## Minimum direct gap and effective electron mass of crystals that contain oxygen

The data set contains 6 crystals that contain oxygen. For each, the minimum direct gap and effective electron mass were calculated with r2SCAN, using GPAW. Before the present calculations, each structure was relaxed with r2SCAN+D3(BJ).

| crystal | structure | minimum direct gap (eV) | electron mass (mₑ) |
|---|---|---|---|
| MgGeO3 | P4mm | 3.3 | 0.3 |
| BaO | P4/nmm | 4.0 | 0.7 |
| PtO2 | CdI2 type | 2.3 | 0.9 |
| SeO2 | Aea2 | 2.3 | 1.3 |
| PbO | P4/nmm | 2.7 | 0.3 |
| SO2 | Aea2 | 3.6 | 2.4 |

No systematic connection between the effective electron mass and the minimum direct gap is apparent in these data.